## Crystals of two elements: Young's modulus and minimum direct gap

Calculated values of Young's modulus and minimum direct gap for 10 crystals of two elements follow. Method: vdW-DF-cx. Program: SIESTA.

| crystal | Young's modulus (GPa) | minimum direct gap (eV) |
|---|---|---|
| MgSe (wurtzite) | 38.58 | 2.7 |
| PbSe (Cmcm) | 38.85 | 0.7 |
| GeS2 (I-42d) | 43.02 | 2.2 |
| GeS2 (P4_2/nmc) | 53.36 | 1.0 |
| ZnS (P6_3mc) | 66.08 | 2.4 |
| ZnO (wurtzite) | 97.63 | 0.9 |
| WS2 (P6_3/mmc) | 115.29 | 1.9 |
| TiO2 (fluorite) | 226.88 | 1.8 |
| Hf3N4 (Fd-3m) | 254.61 | 1.0 |
| ZrO2 (fluorite) | 293.27 | 3.7 |

Range of the Young's modulus: from 38.58 GPa for MgSe to 293.27 GPa for ZrO2. In this set, the minimum direct gap is no guide to the Young's modulus.